Table: mean nearest-neighbour distance, density, elastic constant C33 and elastic constant C11 for crystals of space group I4/mmm

The table below gives the mean nearest-neighbour distance, density, elastic constant C33 and elastic constant C11 of 7 crystals of space group I4/mmm, all calculated with PET-OMat-S in UPET.

```
crystal   mean nearest-neighbour distance (Å)  density (g/cm³)  C33 (GPa)  C11 (GPa)
Nb2MoN3                                 2.136             8.24      336.7        346
Ga2Fe9Si                                2.454             8.05      131.6        264
Hf4As4C                                 2.506             7.31      118.8        136
Pt8SiGe3                                2.511            14.93      222.6        336
Al2Ni                                   2.556             4.67      170.8        113
TaNi3                                   2.568            12.04      310.8        301
SrIn2Si2                                2.794             4.94       54.0         48
```

In most cases, the crystal with the higher elastic constant C33 also has the higher elastic constant C11. Al2Ni and Ga2Fe9Si go against this. The elastic constant C33 of Al2Ni is higher (170.8 GPa against 131.6 GPa), but its elastic constant C11 is lower (113 GPa against 264 GPa).